### Mean nearest-neighbour distance and net spin moment per atom across a set of single layers that contain selenium

We calculated the mean nearest-neighbour distance and net spin moment per atom of 6 single layers that contain selenium with PBEsol, running the calculations in GPAW. The table gathers the results.

```
crystal,mean nearest-neighbour distance (Å),net moment per atom (μB)
NbCrSeS3,2.37,0.4
CrSeS,2.36,0.7
HfVTe2Se2,2.60,0.2
Ta2NbVTeSe7,2.55,0.2
Fe2TeSe,2.41,0.9
Zr2TiMoSe8,2.57,0.1
```

There is a tendency here, though not a strict law. A larger net spin moment per atom generally goes with a smaller mean nearest-neighbour distance. The trend breaks for HfVTe2Se2 and Zr2TiMoSe8: HfVTe2Se2 has a larger net spin moment per atom (0.2 μB, against 0.1 μB for Zr2TiMoSe8), but the mean nearest-neighbour distance of HfVTe2Se2 is larger, at 2.60 Å against 2.57 Å. Of all the crystals listed, Fe2TeSe has the largest net spin moment per atom and Zr2TiMoSe8 the smallest net spin moment per atom, with 0.9 μB and 0.1 μB.